The table below lists the calculated bulk modulus and Young's modulus of 8 crystals of space group P4/mmm that contain oxygen, obtained with PET-OMAD-S in UPET.

| crystal | bulk modulus (GPa) | Young's modulus (GPa) |
|---|---|---|
| LuBi2BrO4 | 79.67 | 116.2 |
| MgCdO2 | 149.20 | 181.9 |
| Ba2GaSbO6 | 135.75 | 222.0 |
| Sr2ScVO6 | 155.63 | 229.8 |
| WSO2 | 176.72 | 242.0 |
| MgZnO2 | 175.74 | 252.5 |
| WMoO6 | 226.31 | 305.8 |
| ReWO6 | 241.63 | 325.5 |

At one end of the range sits ReWO6, with a bulk modulus of 241.63 GPa. At the other end is LuBi2BrO4, with 79.67 GPa. Looking down the table, the crystals with a higher bulk modulus mostly show a higher Young's modulus as well. Still, there are departures from the trend, such as MgCdO2 and Ba2GaSbO6. Here MgCdO2 has the higher bulk modulus, at 149.20 GPa against 135.75 GPa, while its Young's modulus is lower, at 181.9 GPa against 222.0 GPa.

Calculations of this kind do not tell us whether all of these crystals can actually be made, and some of them exist only on paper.